### Films with (11-20) faces: electron affinity, minimum direct gap and ionisation energy

Please find below the electron affinity, minimum direct gap and ionisation energy of 7 films with (11-20) faces, which I calculated with HSEsol in the unnamed plane-wave code. For the structures themselves, I relied on an earlier relaxation with r2SCAN.

| crystal | crystal structure | film | electron affinity (eV) | minimum direct gap (eV) | ionisation energy (eV) |
|---|---|---|---|---|---|
| Cs2O(11-20) | R-3m | 6.2 Å | 1.206 | 1.73 | 2.920 |
| Y2GaInN4(11-20) | R-3m | 6.7 Å | 2.519 | 1.58 | 4.098 |
| Si3Sn(11-20) | P3m1 | 10.0 Å, H-capped | 3.211 | 2.11 | 4.886 |
| In4CdSb4S(11-20) | R3m | 6.8 Å | 4.218 | 1.10 | 5.133 |
| In5Sb2AsP2(11-20) | R3m | 8.7 Å | 3.824 | 1.41 | 5.237 |
| Ga2BSbAs2(11-20) | P3m1 | 9.7 Å | 4.089 | 1.43 | 5.239 |
| HgZnTe2(11-20) | R3m | 11.1 Å | 3.947 | 1.56 | 5.512 |

The ionisation energy and the electron affinity tend to rise together: crystals with a higher ionisation energy mostly show a larger electron affinity. An exception can be seen in HgZnTe2(11-20), whose ionisation energy (5.512 eV) is higher than that of In4CdSb4S(11-20) (5.133 eV), while its electron affinity (3.947 eV) is smaller than that of In4CdSb4S(11-20) (4.218 eV). Taking separately the 3 crystals that contain antimony, I find a mean ionisation energy of 5.203 eV, compared with 4.354 eV for the other crystals. Of the crystals in the table, HgZnTe2(11-20) has the highest ionisation energy, at 5.512 eV, and Cs2O(11-20) has the lowest ionisation energy, at 2.920 eV.